Listed below are the longitudinal speed of sound, Poisson's ratio, formation energy and volume per atom of 18 crystals that contain oxygen. All values are calculated, with MACE-MPA-0 as the method and MACE 0.3.16 as the program.

```json
[
  {"crystal": "SrCdAg4O4", "structure": "C2", "longitudinal speed of sound (km/s)": 2.68, "Poisson's ratio": 0.39, "formation energy (eV/atom)": -0.879, "volume per atom (Å³)": 19.2},
  {"crystal": "BaSr2O3", "structure": "Cmcm", "longitudinal speed of sound (km/s)": 4.74, "Poisson's ratio": 0.28, "formation energy (eV/atom)": -2.699, "volume per atom (Å³)": 19.0},
  {"crystal": "SnSO", "structure": "P2_13", "longitudinal speed of sound (km/s)": 4.20, "Poisson's ratio": 0.44, "formation energy (eV/atom)": -0.896, "volume per atom (Å³)": 16.0},
  {"crystal": "In3O4", "structure": "Fd-3m", "longitudinal speed of sound (km/s)": 4.88, "Poisson's ratio": 0.36, "formation energy (eV/atom)": -1.579, "volume per atom (Å³)": 14.9},
  {"crystal": "La3Lu4YO12", "structure": "Pm", "longitudinal speed of sound (km/s)": 5.39, "Poisson's ratio": 0.29, "formation energy (eV/atom)": -3.729, "volume per atom (Å³)": 14.4},
  {"crystal": "Ba2TaRuO6", "structure": "P4/mmm", "longitudinal speed of sound (km/s)": 5.70, "Poisson's ratio": 0.30, "formation energy (eV/atom)": -2.548, "volume per atom (Å³)": 14.0},
  {"crystal": "BaSiO3", "structure": "Amm2", "longitudinal speed of sound (km/s)": 5.40, "Poisson's ratio": 0.25, "formation energy (eV/atom)": -2.811, "volume per atom (Å³)": 14.0},
  {"crystal": "NaLaHf2O6", "structure": "P4/mmm", "longitudinal speed of sound (km/s)": 6.15, "Poisson's ratio": 0.30, "formation energy (eV/atom)": -3.420, "volume per atom (Å³)": 13.8},
  {"crystal": "ScIn3O6", "structure": "P-3m1", "longitudinal speed of sound (km/s)": 6.02, "Poisson's ratio": 0.35, "formation energy (eV/atom)": -2.111, "volume per atom (Å³)": 13.7},
  {"crystal": "TiGe2SnO6", "structure": "R3m", "longitudinal speed of sound (km/s)": 4.76, "Poisson's ratio": 0.37, "formation energy (eV/atom)": -1.906, "volume per atom (Å³)": 13.4},
  {"crystal": "MgZn2CdO4", "structure": "P3m1", "longitudinal speed of sound (km/s)": 5.47, "Poisson's ratio": 0.37, "formation energy (eV/atom)": -1.738, "volume per atom (Å³)": 13.4},
  {"crystal": "Ba3LaTaAl3O12", "structure": "Amm2", "longitudinal speed of sound (km/s)": 6.22, "Poisson's ratio": 0.27, "formation energy (eV/atom)": -3.069, "volume per atom (Å³)": 12.6},
  {"crystal": "InCuIr4O8", "structure": "F-43m", "longitudinal speed of sound (km/s)": 3.81, "Poisson's ratio": 0.46, "formation energy (eV/atom)": -0.699, "volume per atom (Å³)": 12.4},
  {"crystal": "LuYTa2O8", "structure": "C2", "longitudinal speed of sound (km/s)": 5.46, "Poisson's ratio": 0.30, "formation energy (eV/atom)": -3.441, "volume per atom (Å³)": 12.3},
  {"crystal": "Mg3ZnSn2O8", "structure": "R-3m", "longitudinal speed of sound (km/s)": 6.78, "Poisson's ratio": 0.31, "formation energy (eV/atom)": -2.182, "volume per atom (Å³)": 11.7},
  {"crystal": "Li4SnO4", "structure": "P-1", "longitudinal speed of sound (km/s)": 5.99, "Poisson's ratio": 0.27, "formation energy (eV/atom)": -1.940, "volume per atom (Å³)": 10.9},
  {"crystal": "HfTi2SiO8", "structure": "C2/m", "longitudinal speed of sound (km/s)": 8.06, "Poisson's ratio": 0.27, "formation energy (eV/atom)": -3.157, "volume per atom (Å³)": 10.4},
  {"crystal": "ZrSi4Ge2SnO16", "structure": "Cm", "longitudinal speed of sound (km/s)": 8.90, "Poisson's ratio": 0.25, "formation energy (eV/atom)": -2.390, "volume per atom (Å³)": 9.6}
]
```

At the upper end of the range, InCuIr4O8 reaches a formation energy of -0.699 eV/atom. At the lower end stands La3Lu4YO12, with -3.729 eV/atom. Crystals with a higher Poisson's ratio tend to have a higher formation energy as well, although the relation is not strict. LuYTa2O8 and ZrSi4Ge2SnO16 form an exception: the higher Poisson's ratio belongs to LuYTa2O8 (0.30, compared with 0.25), whereas its formation energy (-3.441 eV/atom) is lower than that of ZrSi4Ge2SnO16 (-2.390 eV/atom). Averaged over the 3 crystals that contain lanthanum, the formation energy is -3.406 eV/atom. For the remaining crystals the mean is -2.065 eV/atom.